Calculations with PBEsol in GPAW 26.7.0 provide the ionisation energy and mean nearest-neighbour distance of 9 films that contain tellurium, which are set out in the table below.

| crystal | crystal structure | film | ionisation energy (eV) | mean nearest-neighbour distance (Å) |
|---|---|---|---|---|
| Zn3TeSeS(11-20) | P3m1 | 6.0 Å | 5.583 | 2.369 |
| SiTe2(110) | I-42d | 20.0 Å | 5.423 | 2.489 |
| ZnHgTeSe(11-20) | R3m | 8.6 Å | 5.312 | 2.503 |
| CrCdTeS(11-20) | P3m1 | 3.8 Å | 4.308 | 2.529 |
| Ge5Te3S2(010) | Cm | 8.0 Å | 4.808 | 2.578 |
| ZnCdTe2(110) | I-42d | 6.7 Å | 5.263 | 2.624 |
| TaBiTe4(100) | Pmn2_1 | 7.8 Å | 4.829 | 2.707 |
| GeSn2Te2Se(11-20) | P3m1 | 4.3 Å | 4.670 | 2.745 |
| Pb3Te2Se(110) | I4/mmm | 12.7 Å | 4.576 | 2.977 |

Broadly speaking, the ionisation energy falls as the mean nearest-neighbour distance rises in this set, so that crystals with a larger mean nearest-neighbour distance mostly show a lower ionisation energy. The comparison between TaBiTe4(100) and CrCdTeS(11-20) does not fit this picture. The mean nearest-neighbour distance of TaBiTe4(100) is 2.707 Å, larger than the 2.529 Å of CrCdTeS(11-20), but the ionisation energy of TaBiTe4(100) is higher, at 4.829 eV compared with 4.308 eV. Of all the crystals listed, Pb3Te2Se(110) shows the largest mean nearest-neighbour distance (2.977 Å), while the smallest mean nearest-neighbour distance belongs to Zn3TeSeS(11-20) (2.369 Å).